We ran r2SCAN+D3(BJ) calculations in GPAW 26.7.0 for 6 crystals of the CdI2 type. The table shows the resulting lattice parameter c and minimum direct gap.

```
crystal   c (Å)  minimum direct gap (eV)
GeS2     5.8530                      1.5
PtO2     4.0795                      2.3
PbI2     7.0870                      2.6
BaI2     6.8670                      4.5
MgI2     6.9012                      4.6
BaCl2    5.3145                      5.5
```

- Of all crystals here, PbI2 has the largest lattice parameter c (7.0870 Å) and PtO2 the smallest lattice parameter c (4.0795 Å).
- We see no clear link between the lattice parameter c and the minimum direct gap here.
- For the 3 crystals that contain iodine, the lattice parameter c averages 6.9517 Å. The remaining crystals average 5.0823 Å.